# Calculated densities of states near the Fermi level of crystals of three elements

Here we give the densities of states near the Fermi level of 15 crystals of three elements. The values come from PBEsol calculations in FLEUR. The atomic positions and cells had been relaxed with LDA before these runs. The mean atomic mass needs no calculation. The formula fixes it.

```
crystal	structure	DOS within 0.2 eV of the Fermi level (states/eV per atom)	mean atomic mass (u)
Cd2SeS	P4/mmm	0.109	84
NiHO2	Cmcm	0.317	23
In2SbP	Cm	0.412	96
TaNb4N5	R-3m	0.451	62
Ni4PtGe3	Pm	0.498	81
TaWSi	Cmcm	0.518	131
Nb4VN5	R-3m	0.541	49
Ta4Ge3C	P-43m	0.548	119
ZnCuO2	P-4m2	0.593	40
TaRuO4	Cmmm	0.621	58
Zr6TiTe2	P-62m	0.772	94
MnCr3Si4	R3	1.004	40
TiTaCo6	P4/mmm	1.061	73
CoNi2Cu	Cmmm	1.207	60
Ni2CuRh	Cmmm	1.493	71
```

In this table, the density of states near the Fermi level and the mean atomic mass show no clear relation. The density of states near the Fermi level is almost equal for Nb4VN5 (0.541 states/eV per atom) and Ta4Ge3C (0.548 states/eV per atom). The mean atomic mass is not: 49 u for Nb4VN5, 119 u for Ta4Ge3C.